## How point defects in crystals that contain arsenic compare in maximum shift of a host atom and outward shift of the neighbours

The table below lists the maximum shift of a host atom and outward shift of the neighbours of 8 point defects in crystals that contain arsenic, all calculated with PET-OMat-S in UPET.

| crystal | crystal structure | defect | max. shift of a host atom (Å) | mean outward shift of neighbours (Å) |
|---|---|---|---|---|
| Al2SbAs | R3m | Al-on-Sb antisite, cell of 28 atoms | 0.14 | -0.078 |
| AlAs | zinc blende | As vacancy, cell of 53 atoms | 0.12 | -0.122 |
| Al3SbAsP | P3m1 | Al vacancy (next to 1 As and 3 Sb), cell of 23 atoms | 0.27 | -0.259 |
| NaFeAs | P4/nmm | Na vacancy, cell of 23 atoms | 0.10 | -0.005 |
| Al4GaAs4P | R3m | Ga-on-P antisite, cell of 40 atoms | 0.13 | 0.116 |
| Nb2AsP | Imm2 | As vacancy, cell of 35 atoms | 0.05 | -0.008 |
| FeAs2 | Pnnm | Fe vacancy, cell of 23 atoms | 0.13 | -0.049 |
| In3SbAsP | Cm | In vacancy (next to 2 As, 1 P and 1 Sb), cell of 35 atoms | 0.52 | -0.350 |

The Ga-on-P antisite in Al4GaAs4P has the largest outward shift of the neighbours in the table, 0.116 Å, while the In vacancy in In3SbAsP has the smallest, -0.350 Å. Crystals with a larger maximum shift of a host atom mostly have a smaller outward shift of the neighbours.

The trend does not hold for the Ga-on-P antisite in Al4GaAs4P and the As vacancy in Nb2AsP. The maximum shift of a host atom of the Ga-on-P antisite in Al4GaAs4P (0.13 Å) exceeds that of the As vacancy in Nb2AsP (0.05 Å), while the outward shift of the neighbours of the Ga-on-P antisite in Al4GaAs4P (0.116 Å) is larger than the -0.008 Å of the As vacancy in Nb2AsP. The mean outward shift of the neighbours reaches -0.229 Å in the 3 crystals that contain antimony and -0.014 Å in the remaining crystals.